The table below gives electronic permittivity and minimum direct gap for 11 crystals of space group C2, calculated with PBEsol using VASP.

| crystal | electronic relative permittivity | minimum direct gap (eV) |
|---|---|---|
| ZrHfSe2S2 | 6.051 | 1.95 |
| AlBN2 | 5.016 | 2.60 |
| Rb2NaTi2AgO6 | 4.008 | 2.35 |
| NaCuH2S2 | 3.686 | 2.65 |
| YInSi2O7 | 3.380 | 3.62 |
| LaYSi2O7 | 3.369 | 4.76 |
| HfTi2O6 | 3.273 | 3.91 |
| SiGe2SnO8 | 2.950 | 2.91 |
| TiSi2O6 | 2.885 | 4.32 |
| ZrSi2O6 | 2.732 | 5.41 |
| HfSi2O6 | 2.660 | 5.31 |

As a rule, the minimum direct gap is smaller where the electronic permittivity is higher. This is a tendency, not a strict law. LaYSi2O7 and SiGe2SnO8 go against this tendency. LaYSi2O7 has the higher electronic permittivity of the two (3.369 against 2.950), yet its minimum direct gap (4.76 eV) is larger than that of SiGe2SnO8 (2.91 eV).

Whether all of these crystals can be made is not something these calculations show. A few of them exist only on paper.